## Table of mean nearest-neighbour distance and band gap for crystals of three elements

Calculations with r2SCAN0 in the unnamed plane-wave code give the mean nearest-neighbour distance and band gap of the 11 crystals of three elements listed below.

```
crystal          mean nearest-neighbour distance (Å)  band gap (eV)
GePb4Te5 (R-3m)                                3.181           1.73
GeSn4Te5 (R-3m)                                3.123           0.76
GaAgSe2 (P-4m2)                                2.476           1.89
LiAlSe2 (I-42d)                                2.426           4.89
Cs2Ge2O3 (R-3m)                                2.230           2.79
TiSnO4 (I4_1md)                                1.957           4.62
Ca3Nb2O8 (C2/m)                                1.932           6.85
Cu4SeO (P-43m)                                 1.908           3.39
LaVO4 (I4_1/a)                                 1.834           5.93
Ca3V2O8 (C2/m)                                 1.824           6.36
YVO4 (I4_1/a)                                  1.810           5.65
```

In general, the band gap is smaller where the mean nearest-neighbour distance is larger, though not in every case. Compare Ca3Nb2O8 with YVO4: a larger mean nearest-neighbour distance for Ca3Nb2O8 (1.932 Å against 1.810 Å) comes with a larger band gap (6.85 eV against 5.65 eV).